Here are 15 point defects in crystals that contain indium. For each one the table gives the substitution energy and change in volume per atom. These are calculated values, from SevenNet-l3i5+D3(BJ) runs in SevenNet 0.13.0.

| crystal | crystal structure | defect | substitution energy (eV) | change in volume (%) |
|---|---|---|---|---|
| InAlN2 | P3m1 | O-doped, cell of 48 atoms | -3.6 | 0.060 |
| GaInAsP | R3m | Te-doped, cell of 32 atoms | 0.1 | 1.672 |
| InS | P6_3/mmc | Sn-doped, cell of 32 atoms | 0.2 | 0.054 |
| Ga5InN6 | R3 | S-doped, cell of 24 atoms | 0.3 | 4.685 |
| CuInS2 | I-42d | Ag-doped, cell of 32 atoms | 0.4 | 1.945 |
| InSe | R3m | Cd-doped, cell of 28 atoms | 0.4 | 0.341 |
| GaIn3Se4 | P3m1 | Te-doped, cell of 32 atoms | 0.5 | 1.401 |
| Ga3InAs4 | R3m | Sn-doped, cell of 48 atoms | 0.9 | 1.078 |
| Ga4In3As2P5 | Cm | Si-doped, cell of 28 atoms | 1.1 | -0.313 |
| GaInSeS | Cm | Sb-doped, cell of 36 atoms | 1.6 | 1.228 |
| AlInO3 | P6_3/mmc | Mg-doped, cell of 30 atoms | 2.1 | 2.356 |
| Al2GaInN4 | Cm | Ge-doped, cell of 32 atoms | 2.9 | 0.850 |
| InGaZnO4 | R3m | Cd-doped, cell of 28 atoms | 3.6 | 3.547 |
| ScGaIn2O6 | R3 | Hg-doped, cell of 40 atoms | 3.7 | 0.829 |
| Sc3AlInN5 | R3m | Co-doped, cell of 40 atoms | 3.8 | -0.389 |

The substitution energy says little about the change in volume per atom here. The two do not follow each other in any clear way. The largest change in volume per atom belongs to S-doped Ga5InN6, with 4.685 %. The smallest change in volume per atom belongs to Co-doped Sc3AlInN5, with -0.389 %. The defect energies are for neutral defects. Atoms added or removed come from, or go to, the pure elements.